Crystals of space group P3m1: density, elastic constant C33 and Poisson's ratio

The table lists the density, elastic constant C33 and Poisson's ratio of 14 crystals of space group P3m1. All values were calculated with PET-OMAD-S in UPET 0.3.1.

```
crystal      density (g/cm³)  C33 (GPa)  Poisson's ratio
CuAuSnBi                11.3      132.5             0.36
HfTi2Mo3N6               9.0      622.7             0.26
Hg4Te2SeS                7.9       78.3             0.38
Ti2MoCN2                 6.7      409.8             0.28
AlIn3N4                  6.2      263.1             0.33
GaIn4As3N8               6.2      194.5             0.40
YScGaN3                  5.9      365.9             0.33
Cd8TeSe3S4               5.3       85.5             0.37
MgCd2Se3                 4.9       74.4             0.37
Al2Ga4Sb3P3              4.5      132.1             0.29
Al2In6AsP7               4.4      127.7             0.29
MgZnO2                   4.3      165.2             0.36
AlB5N6                   3.5      912.1             0.20
Al3PN2                   2.9      317.4             0.28
```

- The highest elastic constant C33 belongs to AlB5N6, at 912.1 GPa. The lowest elastic constant C33 belongs to MgCd2Se3, at 74.4 GPa.
- There is a negative tendency. Where the Poisson's ratio is higher, the elastic constant C33 is mostly lower.
- An exception: GaIn4As3N8 has a higher Poisson's ratio than Al2In6AsP7 (0.40 against 0.29). Its elastic constant C33 is higher all the same (194.5 GPa against 127.7 GPa).
- Of the crystals listed, 7 contain nitrogen. Mean elastic constant C33: 440.8 GPa. Mean for the remainder: 113.7 GPa.